Values of Young's modulus and elastic constant C13 for 9 crystals of space group R3m follow. They were calculated with PBE in the unnamed code.

| crystal | Young's modulus (GPa) | C13 (GPa) |
|---|---|---|
| GaInBiP | 60 | 23.31 |
| Zr4SeS7 | 64 | 17.69 |
| Hf4SeS7 | 70 | 18.90 |
| Be3HgTe2S2 | 80 | 32.94 |
| Al2SbAs | 83 | 28.48 |
| GaAlP2 | 122 | 38.19 |
| Zn2AlGaIn2O8 | 162 | 113.74 |
| Ti2AlNi2P | 198 | 83.50 |
| Si4SnC5 | 356 | 55.74 |

Si4SnC5 has the highest Young's modulus (356 GPa), GaInBiP the lowest Young's modulus (60 GPa). In most cases a crystal with a higher elastic constant C13 also has a higher Young's modulus.

Compared with Si4SnC5, Zn2AlGaIn2O8 has the higher elastic constant C13 (113.74 GPa against 55.74 GPa), yet its Young's modulus of 162 GPa is lower than the 356 GPa of Si4SnC5. Mean Young's modulus: 71 GPa for the 3 crystals that contain sulfur, 164 GPa for the rest.

Some of these crystals exist only on paper, and calculations of this kind do not show which can be made.